# Point defects in crystals that contain nitrogen, substitution energy and density of states near the Fermi level

The table below lists 7 point defects in crystals that contain nitrogen with their substitution energy and density of states near the Fermi level. All values were calculated with PBEsol in the unnamed code.

| crystal | crystal structure | defect | substitution energy (eV) | DOS within 0.4 eV of the Fermi level (states/eV per atom) |
|---|---|---|---|---|
| VMoN2 | P-6m2 | Ta-doped, cell of 36 atoms | 0.4 | 0.45 |
| TiN | rock salt | Lu-doped, cell of 32 atoms | 0.8 | 0.38 |
| NbN | WC type | Sn-doped, cell of 36 atoms | 5.0 | 0.25 |
| Hf3TiN4 | C2/m | C-doped, cell of 48 atoms | 1.6 | 0.35 |
| MoN | P6_3mc | Ag-doped, cell of 32 atoms | 4.4 | 0.44 |
| Ta2CN | Cmc2_1 | O-doped, cell of 32 atoms | -1.7 | 0.47 |
| ZrN | rock salt | Ta-doped, cell of 54 atoms | 1.8 | 0.32 |

The highest density of states near the Fermi level in the table belongs to O-doped Ta2CN, with 0.47 states/eV per atom, and the lowest to Sn-doped NbN, with 0.25 states/eV per atom. In most cases, the crystal with the higher substitution energy has the lower density of states near the Fermi level. An exception: Ag-doped MoN has a substitution energy of 4.4 eV and C-doped Hf3TiN4 one of 1.6 eV, so the substitution energy of Ag-doped MoN is higher. Even so, the density of states near the Fermi level of Ag-doped MoN (0.44 states/eV per atom) is higher than that of C-doped Hf3TiN4 (0.35 states/eV per atom).

Each defect is neutral, and its energy assumes that atoms are exchanged with the pure elements.